### Crystals of space group I-42m that contain arsenic: lattice parameter c, minimum optical phonon frequency and effective electron mass

Each row of the table is one of 8 crystals of space group I-42m that contain arsenic. The columns hold lattice parameter c, minimum optical phonon frequency and effective electron mass. These were obtained from calculations with PBEsol in GPAW.

\begin{tabular}{lrrr}
\hline
crystal & c (Å) & min. optical phonon at Γ (cm⁻¹) & electron mass (mₑ) \\
\hline
Al4As3P & 11.26 & 99 & 0.302 \\
Al4SbAs3 & 11.58 & 81 & 0.185 \\
Ga2CdSiAs4 & 11.21 & 57 & 0.030 \\
B4Sb2AsP & 9.91 & 163 & 0.304 \\
Al4Sb2AsP & 11.74 & 81 & 0.170 \\
In4AsP3 & 11.84 & 60 & 0.028 \\
Ga3AlAs4 & 11.38 & 75 & 0.047 \\
Al4SbAs2P & 11.45 & 84 & 0.227 \\
\hline
\end{tabular}

In this table, a higher minimum optical phonon frequency tends to go with a larger effective electron mass. The tendency has exceptions. Compare In4AsP3 with Ga2CdSiAs4. The minimum optical phonon frequency is 60 cm⁻¹ for In4AsP3 and 57 cm⁻¹ for Ga2CdSiAs4, so it is higher for In4AsP3. The effective electron mass is 0.028 mₑ for In4AsP3 and 0.030 mₑ for Ga2CdSiAs4, which is smaller for In4AsP3. Of the crystals in the table, 4 contain antimony. Their mean effective electron mass is 0.222 mₑ. For the rest the mean is 0.102 mₑ. For B4Sb2AsP, the effective electron mass is 0.304 mₑ. No other crystal in the table reaches this value. At the other end, In4AsP3 has the smallest effective electron mass, 0.028 mₑ. Calculations of this kind do not establish that a crystal can be made. Some of the crystals here exist only on paper.